Formation energy, mean nearest-neighbour distance and density of crystals that contain nitrogen

The workflow computed formation energy, mean nearest-neighbour distance and density for 8 crystals that contain nitrogen. It used SevenNet-l3i5 as the method and SevenNet as the program. The results are collected in the following table. Unlike the other values, the mean atomic mass requires no calculation. The formula determines it.

```
crystal	structure	formation energy (eV/atom)	mean atomic mass (u)	mean nearest-neighbour distance (Å)	density (g/cm³)
In2BiN	P4/nmm	0.3060	113	2.5507	8.27
In2PN	P-4m2	0.0337	69	2.3059	5.60
WN	P6_3mc	-0.2645	99	2.1662	16.02
V8N	P4_2/mnm	-0.3347	47	2.2077	6.19
CrN	NiAs type	-0.5796	33	2.0105	6.87
YScIn2N4	I4/mmm	-0.7350	52	2.3158	6.62
Zn3Al2Si3N8	Pm	-0.8598	28	1.8167	4.37
YSc4In3N8	Pm	-1.0608	45	2.2914	6.00
```

For In2BiN, the formation energy is 0.3060 eV/atom. No other crystal in the table reaches this value. At the other end, YSc4In3N8 has the lowest formation energy, -1.0608 eV/atom. In this table, a higher mean atomic mass tends to go with a higher formation energy. The tendency has exceptions. Compare WN with In2PN. The mean atomic mass is 99 u for WN and 69 u for In2PN, so it is higher for WN. The formation energy is -0.2645 eV/atom for WN and 0.0337 eV/atom for In2PN, which is lower for WN.